The band gaps shown here for 8 crystals that contain nitrogen are calculated values. The unnamed code was used, with HSE06 as the method. The calculations were done on structures that had previously been relaxed with r2SCAN+D3(BJ). No calculation is needed for the mean atomic mass, which is given by the formula.

```
crystal	structure	band gap (eV)	mean atomic mass (u)
AlBN2	Imm2	3.620	16
AlB3PN3	Pmm2	2.393	17
AlB5AsN5	Cm	0.000	19
AlB3AsN3	Pmm2	1.780	22
GaB5AsN5	P1	0.000	22
Al2PN	P-6m2	1.505	25
AlB3SbN3	Pmm2	0.000	28
In2PN	P-6m2	0.000	69
```

Down the group, the band gap is found to decrease at each step (AlB3PN3 2.393 eV, AlB3AsN3 1.780 eV, AlB3SbN3 0.000 eV). When the crystals are compared by mean atomic mass, those with the higher values are mostly found to have a smaller band gap. Al2PN and AlB5AsN5 go against this. Although the mean atomic mass of Al2PN (25 u) is higher than that of AlB5AsN5 (19 u), a larger band gap is obtained for Al2PN: 1.505 eV against 0.000 eV.